**Platinum-doped crystals compared by distance to the site's neighbours, substitution energy and change in volume per atom**

Listed below are 10 platinum-doped crystals together with their distance to the site's neighbours, substitution energy and change in volume per atom, as calculated in MACE 0.3.16 at the MACE-MPA-0 level.

```
crystal     crystal structure                      defect  mean distance to neighbours (Å)  substitution energy (eV)  change in volume (%)
CoSi                    P2_13  Pt-doped, cell of 32 atoms                           2.6087                     0.766                  2.18
HfCo2             cubic Laves  Pt-doped, cell of 24 atoms                           2.5468                    -0.933                  1.93
Ni3C                     R-3c  Pt-doped, cell of 32 atoms                           1.9943                     0.461                  1.86
V3Co                    Pm-3n  Pt-doped, cell of 32 atoms                           2.6272                    -0.914                  1.47
ScInCu2               Heusler  Pt-doped, cell of 32 atoms                           2.8167                    -1.308                  0.61
Rh                        fcc  Pt-doped, cell of 27 atoms                           2.7329                    -0.076                  0.30
Nb3Au                   Pm-3n  Pt-doped, cell of 32 atoms                           2.9054                    -1.384                 -0.16
ScAuGe                 P6_3mc  Pt-doped, cell of 36 atoms                           2.6764                    -1.073                 -0.27
KAgMo2C2                P-6m2  Pt-doped, cell of 24 atoms                           3.0149                    -1.003                 -1.01
Cu2ZnSnSe4              I-42m  Pt-doped, cell of 32 atoms                           2.4769                     1.413                 -1.73
```

The substitution energy and the distance to the site's neighbours tend to move in opposite directions: a higher substitution energy mostly goes with a smaller distance to the site's neighbours. The trend does not hold for Pt-doped Rh and Pt-doped HfCo2. Although the substitution energy of Pt-doped Rh is higher (-0.076 eV against -0.933 eV), its distance to the site's neighbours of 2.7329 Å is larger than the 2.5468 Å of Pt-doped HfCo2. The energies below are for neutral defects, where atoms are exchanged with the pure elements.